## Table of calculated volumes per atom for crystals of space group P4/nmm that contain arsenic

Calculations with LDA in CP2K were carried out for 8 crystals of space group P4/nmm that contain arsenic. The table gives the resulting volumes per atom. Unlike the other columns, the mean atomic mass is derived from the formula alone and was not calculated.

| crystal | volume per atom (Å³) | mean atomic mass (u) |
|---|---|---|
| NaMgAs | 22.08 | 40.7 |
| NaMnAs | 18.20 | 50.9 |
| ScCuAs2 | 15.93 | 64.6 |
| As2Se2O | 18.04 | 64.8 |
| YCuAs2 | 17.65 | 75.6 |
| FeAgAs | 14.42 | 79.5 |
| LaCuAs2 | 19.85 | 88.1 |
| InAs | 22.83 | 94.9 |

In this table, the volume per atom shows no clear dependence on the mean atomic mass.